Values of formation energy and mean nearest-neighbour distance for crystals of space group P6_3/mmc

Values of formation energy and mean nearest-neighbour distance are given for 13 crystals of space group P6_3/mmc. They were obtained from r2SCAN calculations run in VASP.

| crystal | formation energy (eV/atom) | mean nearest-neighbour distance (Å) |
|---|---|---|
| SrZrSe3 | -1.714 | 2.85 |
| Li2S | -1.356 | 2.29 |
| TiAlPt | -0.995 | 2.60 |
| AlRh3 | -0.503 | 2.67 |
| YZn2 | -0.378 | 2.82 |
| AlCu3 | -0.199 | 2.56 |
| Ti3In | -0.188 | 2.93 |
| Nb2CrCo3 | -0.006 | 2.49 |
| Mg3Al | 0.012 | 3.03 |
| HfCr2 | 0.118 | 2.61 |
| Mg2Ag | 0.189 | 2.85 |
| Co2Sn | 0.282 | 2.51 |
| Cr3Sn | 0.456 | 2.44 |

The formation energy is highest for Cr3Sn and lowest for SrZrSe3, at 0.456 eV/atom and -1.714 eV/atom respectively. No clear relation between mean nearest-neighbour distance and formation energy appears in this table. TiAlPt and HfCr2 have almost the same mean nearest-neighbour distance (2.60 Å and 2.61 Å) but clearly different formation energy (-0.995 eV/atom and 0.118 eV/atom).